Calculations with PBEsol, carried out in VASP, yielded the band gap, density and lattice thermal conductivity at 300 K of the 11 crystals of space group P-43m shown in the table.

```
crystal   band gap (eV)  density (g/cm³)  lattice thermal conductivity at 300 K (W/(m K))
Cd4Te3Se            0.5            5.793                                              4.5
Cd4TeSe3            0.4            5.694                                              5.2
Ga4BiP3             0.0            5.337                                             15.3
In4SbP3             0.0            5.074                                             16.6
Be4Te3Se            1.8            4.979                                             49.1
Ga3AlAs4            0.7            4.888                                             29.4
Be3CdSe4            2.6            4.837                                             14.3
MgBe3Se4            2.6            3.990                                             27.5
SiC7                2.5            3.417                                            285.6
NaLi7Se4            2.9            2.871                                              4.4
Al3BP4              1.0            2.487                                             65.1
```

The highest density in the table is found for Cd4Te3Se (5.793 g/cm³), the lowest for Al3BP4 (2.487 g/cm³). A larger band gap is in general accompanied by a lower density.

An exception is formed by Be3CdSe4 and Al3BP4: Be3CdSe4 has the larger band gap (2.6 eV against 1.0 eV), yet its density is higher (4.837 g/cm³ against 2.487 g/cm³). A further exception is formed by Cd4Te3Se and In4SbP3: Cd4Te3Se has the larger band gap of the two (0.5 eV against 0.0 eV), yet its density is higher than that of In4SbP3 (5.793 g/cm³ against 5.074 g/cm³). A mean density of 5.489 g/cm³ is found for the 3 crystals that contain tellurium. The others average 4.113 g/cm³.